Here we turn to 15 crystals that contain titanium. Their Debye temperature, density of states near the Fermi level and elastic constant C33, as listed in the table, come from calculations with PBEsol performed in the unnamed plane-wave code.

```
crystal     structure  elastic Debye temperature (K)  DOS within 0.2 eV of the Fermi level (states/eV per atom)  C33 (GPa)
Ti2CuRu          P4mm                          422.0                                                        0.9     245.62
Ti3Ru2         I4/mmm                          491.2                                                        0.5     340.59
TiMo2CN2        P-6m2                          845.5                                                        0.4     834.60
Ti3Al2Mo3         R32                          408.5                                                        1.2     264.91
BaNaTi2O6      P4/mmm                          651.8                                                        0.5     320.53
TiTaN            P3m1                          499.1                                                        0.3     461.27
TiNb2CN2       I4/mmm                          723.0                                                        0.4     519.53
TiMoGe          P-62m                          392.4                                                        0.9     252.13
TiAl2Rh          P3m1                          437.9                                                        1.0     251.33
TiAl2Mo3C2       P3m1                          617.6                                                        0.4     328.14
Li5TiAs2N      P4/mmm                          543.3                                                        0.2     228.87
TiMoC          I4_1md                          499.9                                                        0.7     290.21
TiTaSi          P-62m                          437.0                                                        0.8     269.85
Ti3Al2W3          R32                          352.1                                                        1.1     277.34
Ti3C2N         I4/mmm                          975.5                                                        0.3     590.09
```

Where the Debye temperature is higher, the density of states near the Fermi level is usually lower. Counter to this trend, the Debye temperature of TiMo2CN2 (845.5 K) is higher than that of Li5TiAs2N (543.3 K), and yet the density of states near the Fermi level of TiMo2CN2 (0.4 states/eV per atom) is higher than that of Li5TiAs2N (0.2 states/eV per atom).

Another departure concerns BaNaTi2O6, whose Debye temperature of 651.8 K is higher than the 499.1 K of TiTaN. Even so, the density of states near the Fermi level of BaNaTi2O6 (0.5 states/eV per atom) is higher than that of TiTaN (0.3 states/eV per atom). The Debye temperature ranges from 352.1 K for Ti3Al2W3 to 975.5 K for Ti3C2N.